Here we look at 10 crystals that contain sulfur. For each one, the density, shear modulus and Debye temperature were calculated with MACE-MPA-0, using MACE.

```
crystal    structure  density (g/cm³)  shear modulus (GPa)  elastic Debye temperature (K)
Al2GaInS6      P-3m1             3.55                 31.9                          367.8
MnCuS2          R-3m             4.55                 31.6                          342.6
Mg3Se2S       Cmc2_1             2.81                 17.2                          279.6
CdZnS2           R3m             4.34                 21.4                          260.5
Cu3Se2S         Cmcm             5.51                 21.8                          249.0
ZnCuTeS          R3m             5.19                 14.9                          199.5
La2Se2S        P-6m2             4.46                 13.2                          177.3
CdHgTeS          R3m             6.15                 13.1                          154.1
TlSbS3          Pnma             5.52                  8.6                          141.2
CuAg3SO          R3m             5.77                  5.2                          117.1
```

Of the crystals in the table, CdHgTeS has the highest density, at 6.15 g/cm³, and Mg3Se2S has the lowest, at 2.81 g/cm³. There is a tendency here: the higher the Debye temperature, the lower the density. It does not hold for every pair.

Compare MnCuS2 with CdZnS2. Although MnCuS2 has the higher Debye temperature of the two (342.6 K and 260.5 K), its density of 4.55 g/cm³ is higher than the 4.34 g/cm³ of CdZnS2. We see this again for Cu3Se2S and La2Se2S. Here Cu3Se2S has the higher Debye temperature, 249.0 K compared with 177.3 K for La2Se2S. Even so, its density is higher, at 5.51 g/cm³ as opposed to 4.46 g/cm³.